# Data set of longitudinal speed of sound and elastic constant C44 for crystals that contain aluminium

The longitudinal speed of sound and elastic constant C44 given here for 9 crystals that contain aluminium were obtained by calculation, using PBE as implemented in the unnamed plane-wave code.

```
crystal           structure  longitudinal speed of sound (km/s)  C44 (GPa)
Ga3AlAs4              P-4m2                                4.99       51.1
GaAlAs2                 R3m                                5.21       35.6
Al4SbAs2P             P-42m                                5.74       48.3
AlCo2W               P4/mmm                                6.11      171.7
YAl2            cubic Laves                                6.41       54.0
Sc2AlBiO6                R3                                6.51       64.8
Y2Al8Co              P4/mmm                                6.81       64.5
MnAlNiSi              F-43m                                7.07      114.7
AlSbO3     cubic perovskite                                7.41      125.8
```

The elastic constant C44 and the longitudinal speed of sound tend to go together in this table: a higher elastic constant C44 usually comes with a higher longitudinal speed of sound. Compare AlCo2W with Y2Al8Co. Although AlCo2W has the higher elastic constant C44 (171.7 GPa, against 64.5 GPa for Y2Al8Co), its longitudinal speed of sound of 6.11 km/s is lower than the 6.81 km/s of Y2Al8Co. If the table is split into the 3 crystals that contain arsenic and the rest, the mean longitudinal speed of sound is 5.31 km/s for the first group and 6.72 km/s for the second. Of all crystals in the table, AlSbO3 has the highest longitudinal speed of sound (7.41 km/s) and Ga3AlAs4 the lowest (4.99 km/s).